**Crystals that contain zirconium: band gaps**

Calculated with LAK in VASP 6.6.1: band gaps for 15 crystals that contain zirconium. Geometries come from an earlier relaxation with PBE+D3(BJ). The mean atomic mass is fixed by the formula and is not a result of the runs.

```
crystal,structure,band gap (eV),mean atomic mass (u)
ZrTi3S8,P2/m,0.191,41
ZrHfBr8,P2,3.214,91
ZrSe2,CdI2 type,0.425,83
ZrGePb2O6,Pmm2,2.967,67
ZrHfI8,P2,2.115,128
ZrHfTa2Te8,P2/m,0.000,138
ZrSiTe,P4/nmm,0.000,82
ZrPtSe4,P2/m,0.256,100
ZrHf2SeS5,P3m1,0.830,76
ZrGePb2O6,I4mm,3.301,67
ZrSn3S8,P2/m,1.022,59
ZrHf3S8,P2/m,1.274,74
ZrHfF8,P2,6.393,42
ZrSiSe,P4/nmm,0.000,66
ZrPtSe2S2,P-3m1,0.180,85
```

Mean band gap: 0.338 eV for the 5 crystals that contain selenium, 2.048 eV for the others. Band gap and mean atomic mass are not clearly related here.